Listed below are the calculated work function and density of states near the Fermi level of 13 films with (010) faces. The calculations were done with PBE in VASP. We did not relax the structures again. They had already been relaxed with PBEsol.

| crystal | crystal structure | film | work function (eV) | DOS within 0.2 eV of the Fermi level (states/eV per atom) |
|---|---|---|---|---|
| HfTiNbN3(010) | Imm2 | 6.5 Å | 2.54 | 0.352 |
| Ba2SiGe(010) | – | 8 Å, Si at the surface | 3.09 | 0.865 |
| WMoSi3Ge(010) | Amm2 | 9.1 Å | 4.28 | 0.532 |
| Al3Ni(010) | C2/m | 8.3 Å | 4.29 | 0.408 |
| Al2CoCu(010) | Pmn2_1 | 9.4 Å | 4.30 | 0.568 |
| W2Si3Ge(010) | Cmmm | 7.9 Å | 4.43 | 0.555 |
| Ti2Si3Ge(010) | P2/c | 8.3 Å | 4.46 | 0.565 |
| NaMnH4(010) | Cmmm | 10.2 Å | 4.48 | 0.218 |
| TiIrSi2(010) | P2_1/m | 6.0 Å | 4.62 | 0.702 |
| TiPdSi2(010) | Pmc2_1 | 9.5 Å | 4.63 | 0.553 |
| NiPtSi2(010) | Pmc2_1 | 17.3 Å | 4.68 | 0.427 |
| NiPtGe2(010) | Pmc2_1 | 17.9 Å | 4.69 | 0.433 |
| CuSe2(010) | Pnnm | 6.1 Å | 5.14 | 0.512 |

- The highest density of states near the Fermi level in the table belongs to Ba2SiGe(010), with 0.865 states/eV per atom, and the lowest density of states near the Fermi level to NaMnH4(010), with 0.218 states/eV per atom.
- In this table, the work function and the density of states near the Fermi level show no clear relation to each other.
- Averaged over the 7 crystals that contain silicon, the density of states near the Fermi level is 0.600 states/eV per atom. For the others, the mean is 0.415 states/eV per atom.